**Computed maximum atomic spin moment and gap between filled and empty levels for a set of chlorine vacancies**

This table contains calculated maximum atomic spin moment and gap between filled and empty levels for 10 chlorine vacancies. Method: HSE06@PBE. Code: GPAW 26.7.0. All calculations use structures previously relaxed with r2SCAN.

```
crystal	crystal structure	defect	max. spin moment of an atom (μB)	gap between filled and empty levels (eV)
NaCl	rock salt	Cl vacancy, cell of 31 atoms	0.0	0.9
K2PdCl4	P4/mmm	Cl vacancy, cell of 27 atoms	0.6	1.8
AlCl3	–	Cl vacancy, sheet, cell of 31 atoms	0.1	2.1
K5ICl4	R-3m	Cl vacancy (site 2 of 2), cell of 29 atoms	0.0	0.5
BaCl2	Pnma	Cl vacancy (3-fold site), cell of 23 atoms	0.0	0.9
LaCl3	P6_3/m	Cl vacancy, cell of 23 atoms	0.1	1.8
Ca3AsCl3	Pm-3m	Cl vacancy, cell of 27 atoms	0.0	1.1
CsSrCl3	Cmcm	Cl vacancy (4-fold site), cell of 29 atoms	0.0	0.9
CsCl	rock salt	Cl vacancy, cell of 31 atoms	0.0	0.5
Li3ClO	Pm-3m	Cl vacancy, cell of 39 atoms	0.0	1.0
```

Crystals with a larger gap between filled and empty levels tend to have a larger maximum atomic spin moment. A deviation: the Cl vacancy in AlCl3 has gap between filled and empty levels 2.1 eV and maximum atomic spin moment 0.1 μB, while the Cl vacancy in K2PdCl4 has gap between filled and empty levels 1.8 eV and maximum atomic spin moment 0.6 μB. Although the gap between filled and empty levels of the Cl vacancy in AlCl3 is larger, its maximum atomic spin moment is smaller.